Crystals of space group I4_1/a that contain oxygen and their mean nearest-neighbour distance, density and formation energy

MACE was used with MACE-MPA-0 for all entries. The table holds mean nearest-neighbour distance, density and formation energy. It covers 12 crystals of space group I4_1/a that contain oxygen.

| crystal | mean nearest-neighbour distance (Å) | density (g/cm³) | formation energy (eV/atom) |
|---|---|---|---|
| Li2Si2O5 | 1.68 | 1.80 | -2.682 |
| ZrSiO4 | 1.75 | 4.95 | -3.202 |
| Na2Si2O5 | 1.79 | 2.23 | -2.609 |
| TaAlO4 | 1.84 | 7.57 | -3.043 |
| ZrGeO4 | 1.86 | 5.80 | -2.689 |
| AgTcO4 | 1.88 | 4.95 | -1.225 |
| ScNbO4 | 1.96 | 4.91 | -3.133 |
| LuSbO4 | 1.99 | 8.09 | -2.546 |
| RbIO4 | 2.01 | 3.63 | -0.926 |
| ZrSnO4 | 2.03 | 6.35 | -2.596 |
| ZnAg2O4 | 2.04 | 6.75 | -0.446 |
| BaAu2O4 | 2.14 | 8.80 | -1.196 |

The top value of the mean nearest-neighbour distance belongs to BaAu2O4: 2.14 Å. The bottom value belongs to Li2Si2O5: 1.68 Å. Compare the formation energy with the mean nearest-neighbour distance. Crystals with a higher formation energy mostly have a larger mean nearest-neighbour distance too. This is a tendency, not a rule. An exception is Na2Si2O5 compared with ScNbO4. Its formation energy is higher: -2.609 eV/atom versus -3.133 eV/atom. Its mean nearest-neighbour distance is smaller: 1.79 Å versus 1.96 Å.